Density and maximum zone-centre phonon frequency without LO shift for a set of crystals of space group I-42m that contain oxygen

Below are calculated values of density and maximum zone-centre phonon frequency without LO shift for 8 crystals of space group I-42m that contain oxygen. The calculations used SevenNet-l3i5 in SevenNet.

| crystal | density (g/cm³) | max. phonon at Γ, no LO shift (cm⁻¹) |
|---|---|---|
| RbScRu2O6 | 5.93 | 629.8 |
| CsLuSn2O6 | 7.71 | 637.9 |
| CaRu2PbO6 | 7.36 | 564.0 |
| KScRu2O6 | 5.42 | 654.3 |
| LiScRu2O6 | 5.24 | 753.8 |
| CaTiAl2O6 | 4.05 | 850.0 |
| NaScRu2O6 | 5.37 | 698.2 |
| NaLaSn2O6 | 6.17 | 719.0 |

The highest density here is 7.71 g/cm³, for CsLuSn2O6. The lowest is 4.05 g/cm³, for CaTiAl2O6. Crystals with a higher density mostly have a lower maximum zone-centre phonon frequency without LO shift. The tendency has exceptions. NaLaSn2O6 has a higher density than KScRu2O6, at 6.17 g/cm³ against 5.42 g/cm³. Yet its maximum zone-centre phonon frequency without LO shift is higher, at 719.0 cm⁻¹ against 654.3 cm⁻¹. LiScRu2O6 5.24 g/cm³, NaScRu2O6 5.37 g/cm³, KScRu2O6 5.42 g/cm³, RbScRu2O6 5.93 g/cm³: one element is replaced by the one below it in the same group. The density goes up every time.